For each of 15 crystals that contain gold, the table shows the elastic constant C11, density and elastic constant C12. These figures were computed with PET-OMAD-S, using UPET.

| crystal | structure | C11 (GPa) | density (g/cm³) | C12 (GPa) |
|---|---|---|---|---|
| LuAu2 | I4/mmm | 134.4 | 16.19 | 95.6 |
| CdAu3Pb | P3m1 | 99.2 | 14.09 | 98.0 |
| AgAu2Sn | P-6m2 | 85.1 | 12.19 | 88.4 |
| InAg2Au | P3m1 | 120.2 | 12.07 | 86.0 |
| Zn2AgAu | Heusler | 127.3 | 11.93 | 114.8 |
| CuAu5Sn6 | R-3 | 109.2 | 11.16 | 72.6 |
| AuSn3 | Cu3Au type | 60.6 | 9.70 | 64.5 |
| AuSn2 | fluorite | 83.4 | 9.69 | 55.6 |
| AuSb2 | fluorite | 97.6 | 9.42 | 76.4 |
| ScAuSi | half-Heusler | 161.0 | 7.82 | 103.5 |
| InAuSb2 | P3m1 | 44.2 | 7.42 | 47.1 |
| AuBiS2 | P-6m2 | 43.6 | 7.19 | 42.0 |
| Al4CuAu | I422 | 156.3 | 6.43 | 82.5 |
| La2Al6AgAu | P4mm | 116.8 | 6.06 | 57.1 |
| AuC6 | P6/mmm | 621.9 | 5.11 | 127.5 |

- Among these crystals, AuC6 has the highest elastic constant C11 (621.9 GPa) and AuBiS2 the lowest elastic constant C11 (43.6 GPa).
- As a rule here, the elastic constant C12 is higher in crystals whose elastic constant C11 is higher.
- Compare Al4CuAu with CdAu3Pb. With 156.3 GPa against 99.2 GPa, Al4CuAu has the higher elastic constant C11. Its elastic constant C12, however, is lower, at 82.5 GPa against 98.0 GPa.